### Formation energy, density and mean nearest-neighbour distance of crystals of space group P4/mmm that contain oxygen

For 7 crystals of space group P4/mmm that contain oxygen, the formation energy, density and mean nearest-neighbour distance shown below come from calculations with PBE, run in VASP.

```
crystal    formation energy (eV/atom)  density (g/cm³)  mean nearest-neighbour distance (Å)
HfSnO4                        -2.4036            8.968                                2.210
ZnFeO2                        -0.8687            6.075                                2.028
Zr2AuSbO6                     -1.9729            7.125                                2.215
LuAlIn2O6                     -1.7042            6.851                                2.068
Sr2TiVO6                      -2.9535            5.152                                2.104
Ca2NbVO6                      -2.7789            4.354                                2.095
SrRuSO2                       -1.2899            5.368                                2.249
```

SrRuSO2 tops the list for mean nearest-neighbour distance with 2.249 Å, while ZnFeO2 comes last with 2.028 Å. As for mean nearest-neighbour distance and density, the table gives no sign that one tracks the other.